**Table of maximum atomic spin moment and gap between filled and empty levels for point defects in crystals that contain oxygen**

For 13 point defects in crystals that contain oxygen, the table gives the maximum atomic spin moment and gap between filled and empty levels. The values come from calculations with r2SCAN+D3(BJ)-ATM, carried out in the unnamed code. Before these calculations, the structures were relaxed with r2SCAN.

```
crystal      crystal structure                                      defect  max. spin moment of an atom (μB)  gap between filled and empty levels (eV)
BaSc2Se4O12                P-1           Sc interstitial, cell of 39 atoms                               0.2                                      0.64
ScTaO4                    P2/c                Sc vacancy, cell of 23 atoms                               0.8                                      0.00
ZnWO4                     P2/c                  As-doped, cell of 24 atoms                               0.4                                      1.14
CdSnO3                     R-3                   N-doped, cell of 40 atoms                               0.7                                      1.32
YScSi2O7                    C2                  Bi-doped, cell of 33 atoms                               0.3                                      0.97
LuVO4                   I4_1/a                  Ti-doped, cell of 24 atoms                               0.2                                      0.00
Mg2ZnO3                  P-3m1                  Cu-doped, cell of 36 atoms                               0.7                                      1.01
TiO2                  P4_2/mnm                  Br-doped, cell of 48 atoms                               0.1                                      0.00
MgTiO3                       –  Ti-on-Mg antisite, sheet, cell of 30 atoms                               0.5                                      0.00
YAlO3                      R32                  Ge-doped, cell of 40 atoms                               0.2                                      0.74
Y2Ti2O7                  Fd-3m           Li interstitial, cell of 45 atoms                               0.2                                      0.39
Ca2Nb2O7                 Fd-3m                  Mo-doped, cell of 44 atoms                               0.6                                      0.36
Sr2Ti3O8                  C2/m                  Ta-doped, cell of 26 atoms                               0.4                                      0.00
```

No clear trend links the gap between filled and empty levels to the maximum atomic spin moment here.